### Computed minimum direct gaps for crystals that contain oxygen

The minimum direct gaps shown here for 11 crystals that contain oxygen were not measured but calculated, with PBEsol as implemented in GPAW. The calculations used structures that had previously been relaxed with PBE. Unlike the other columns, the mean atomic mass was derived from the formula of each crystal rather than calculated.

```
crystal           mean atomic mass (u)  minimum direct gap (eV)
HfTiCd2O6 (R3)                      55                      2.3
LiTaO3 (Cmcm)                       47                      3.5
KLaZr2O6 (Pmm2)                     46                      3.5
In2Ge2O7 (C2/m)                     44                      1.7
ZrGeSn2O8 (I-4)                     44                      1.9
GeSnO4 (P2_1)                       43                      2.6
KScZr2O6 (Amm2)                     36                      3.7
SnSiO4 (P-42_1m)                    35                      1.7
NaLiNb2O6 (Cmmm)                    31                      2.0
ZrSiO4 (Fmmm)                       31                      4.2
ZrTi3O8 (Cm)                        30                      2.9
```

The mean atomic mass did not follow the minimum direct gap in any recognizable way among these crystals. The 5 crystals that contain zirconium had a mean minimum direct gap of 3.2 eV, against 2.3 eV for the others.